Using SevenNet, the mean nearest-neighbour distance and formation energy of 18 crystals of space group Pm were calculated with SevenNet-l3i5. The results are tabulated below. The mean atomic mass is derived from the chemical formula rather than from the calculations.

```
crystal        mean nearest-neighbour distance (Å)  mean atomic mass (u)  formation energy (eV/atom)
Si5C3                                         1.83                  22.1                       0.186
Mg2ZnAl2Si3N8                                 1.82                  22.8                      -1.034
V3Al3N8                                       1.82                  24.7                      -0.890
GaInB2N4                                      1.67                  32.8                      -0.240
Ti7NiSi8                                      2.46                  38.7                      -0.704
AlIn2BN4                                      1.82                  40.4                      -0.325
Ge5SnN8                                       1.87                  42.4                       0.001
Ni4Si3Ge                                      2.30                  49.0                      -0.462
Ni3PdSi4                                      2.31                  49.4                      -0.505
ZrHfTi2Si4                                    2.55                  59.7                      -0.806
La3YO6                                        2.36                  60.2                      -3.437
Ga2AsP                                        2.41                  61.3                      -0.383
Ga3InAs3P                                     2.46                  72.5                      -0.319
Ga4In2SbAs4P                                  2.50                  80.1                      -0.274
Si2Ge4SnPb                                    2.50                  84.1                       0.098
Mn2Cd4Te3Se3                                  2.67                  98.3                      -0.445
PdPt3Si3Ge                                    2.45                 106.1                      -0.613
Pt4Si3Ge                                      2.45                 117.2                      -0.635
```

No consistent tendency links the mean atomic mass to the formation energy among the listed crystals.